Reading a table of crystals of space group C2/m: band gaps

Consider the following 11 crystals of space group C2/m. Their band gaps were calculated using GPAW at the HSE06@PBE level, and the results are given in the table. It should be borne in mind that the atomic positions and cell shapes come from a prior relaxation with PBE. The mean atomic mass is simply worked out from the formula, and so stands apart from the calculated values.

```
crystal       mean atomic mass (u)  band gap (eV)
Cs2LaYZn2Te6                 115.8            2.2
SiGe4                         63.7            0.8
Ga2AsP                        61.3            1.0
HfSnO4                        60.2            4.2
HfZnO3                        58.4            5.2
Mg4ZnS5                       32.3            2.9
Na2ZnGeO4                     31.0            3.5
Sr2MgB2O6                     28.8            6.4
YAl3N4                        28.2            3.1
Si3GeO8                       23.7            5.5
Li5SbO5                       21.5            4.6
```

Crystals with a higher mean atomic mass tend, on the whole, to have a smaller band gap. Compare HfZnO3 with YAl3N4: HfZnO3 has the higher mean atomic mass, 58.4 u as against 28.2 u, and yet its band gap (5.2 eV) is larger than that of YAl3N4 (3.1 eV). A further case runs against the trend. For Sr2MgB2O6 the mean atomic mass is 28.8 u and for Li5SbO5 it is 21.5 u, so Sr2MgB2O6 has the higher mean atomic mass. Even so, the band gap of Sr2MgB2O6, 6.4 eV, is larger than the 4.6 eV of Li5SbO5.